# Substitution energy and distance to the site's neighbours of point defects in crystals that contain silicon

All substitution energy and distance to the site's neighbours values in the following table come from LDA calculations in GPAW. The table covers 8 point defects in crystals that contain silicon.

```
crystal  crystal structure                      defect  substitution energy (eV)  mean distance to neighbours (Å)
SiC                   R-3m  Ga-doped, cell of 28 atoms                     1.437                           2.0289
SiGe                    Cm   B-doped, cell of 36 atoms                     0.650                           2.0789
Si7Ge3                 R3m   B-doped, cell of 30 atoms                     0.920                           2.1016
SiGe7                   R3   B-doped, cell of 32 atoms                     0.646                           2.1088
Si3As4               P-43m   S-doped, cell of 28 atoms                    −0.227                           2.2974
Si3Ge                 P3m1  Ga-doped, cell of 36 atoms                     0.410                           2.3916
Si2Ge                 P3m1  As-doped, cell of 48 atoms                     0.392                           2.4520
WSi2                I4/mmm  Al-doped, cell of 27 atoms                     0.208                           2.6213
```

In most cases, the crystals whose distance to the site's neighbours is larger are those whose substitution energy is lower. There are exceptions, such as As-doped Si2Ge and S-doped Si3As4: As-doped Si2Ge has the larger distance to the site's neighbours (2.4520 Å against 2.2974 Å), yet its substitution energy is higher (0.392 eV against −0.227 eV).

All defects here are neutral. Their energies refer to atoms exchanged with the pure elements.